The minimum optical phonon frequency, maximum zone-centre phonon frequency without LO shift and lattice parameter a shown below were computed for 9 crystals of space group I-42d that contain phosphorus using MACE-MPA-0 in MACE. The mean atomic mass listed in the table follows from the formula alone and was not computed.

| crystal | min. optical phonon at Γ (cm⁻¹) | max. phonon at Γ, no LO shift (cm⁻¹) | mean atomic mass (u) | a (Å) |
|---|---|---|---|---|
| Y2AsPO8 | 35.00 | 1076.4 | 34.31 | 8.60 |
| BeSnP2 | 106.66 | 510.1 | 47.42 | 5.41 |
| MgSnP2 | 82.70 | 343.1 | 51.24 | 5.92 |
| MgGeP2 | 105.00 | 339.8 | 39.72 | 5.79 |
| ZnSnP2 | 92.01 | 324.1 | 61.51 | 5.72 |
| CdGeP2 | 56.41 | 321.0 | 61.75 | 5.84 |
| CdSnP2 | 52.41 | 313.9 | 73.27 | 6.01 |
| In2AsP | 63.76 | 308.0 | 83.88 | 6.08 |
| CuSnP2 | 84.71 | 277.0 | 61.05 | 5.56 |

The lattice parameter a and the minimum optical phonon frequency broadly move in opposite directions: where the lattice parameter a is larger, the minimum optical phonon frequency is usually lower. Among the departures from this tendency is MgGeP2. Its lattice parameter a of 5.79 Å exceeds the 5.56 Å of CuSnP2, whereas its minimum optical phonon frequency (105.00 cm⁻¹) is higher than the 84.71 cm⁻¹ found for CuSnP2.